**Data on crystals that contain scandium: elastic constant C44, Young's modulus and volume per atom**

Listed here are 8 crystals that contain scandium together with their elastic constant C44, Young's modulus and volume per atom, which were computed with CHGNet 0.3.0 using the chgnet package. These results say nothing about whether each of the crystals can be made, and several exist only on paper.

```
crystal        structure  C44 (GPa)  Young's modulus (GPa)  volume per atom (Å³)
ScNiBi      half-Heusler       10.9                  38.36                 20.50
MgSc           CsCl type       11.1                  20.11                 22.92
Mg3Sc         Cu3Au type       16.9                  27.96                 23.09
CsK2ScV2O8         P-3m1       20.3                  58.33                 16.96
LaScRuBiO6            R3       34.4                  78.33                 13.30
ScMn2BiO6             R3       36.2                  99.09                 12.29
La2ScFeO6         P4/mmm       54.0                 177.79                 12.96
LaScAlBiO6            R3       56.0                 149.22                 12.40
```

There is a general tendency for the Young's modulus to be higher in crystals whose elastic constant C44 is higher. This is not without exceptions. MgSc, whose elastic constant C44 of 11.1 GPa is higher than that of ScNiBi (10.9 GPa), has a Young's modulus of 20.11 GPa, which is lower than the 38.36 GPa of ScNiBi. The Young's modulus ranges from 20.11 GPa for MgSc up to 177.79 GPa for La2ScFeO6. Averaged over the 3 entries that contain lanthanum, the Young's modulus is 135.11 GPa, compared with 48.77 GPa for the rest.